Below are 10 crystals of three elements. Their minimum direct gaps come from calculations with HSE06@PBE in GPAW 26.7.0. The structures used here come from an earlier relaxation with PBE. The mean atomic mass follows from the formula alone. It is not a result of the calculations.

```
crystal          mean atomic mass (u)  minimum direct gap (eV)
YClO (P4/nmm)                      47                    6.705
LaNbO4 (I4_1/a)                    49                    6.242
Na3NbO8 (I-42m)                    24                    5.121
TaAlO4 (I4_1md)                    45                    4.573
NaLuSe2 (R-3m)                     89                    3.812
Sr2H3I (P-3m1)                     51                    3.583
HfSn3O8 (R-3m)                     55                    3.542
MgZn3O4 (Amm2)                     36                    2.994
Tl2HCl (P4/mbm)                   111                    2.113
Al3As2N (I-4m2)                    41                    0.904
```

Of all the crystals, YClO has the largest minimum direct gap (6.705 eV). Al3As2N has the smallest minimum direct gap (0.904 eV). The minimum direct gap does not tell us much about the mean atomic mass in this table. There is no clear pattern.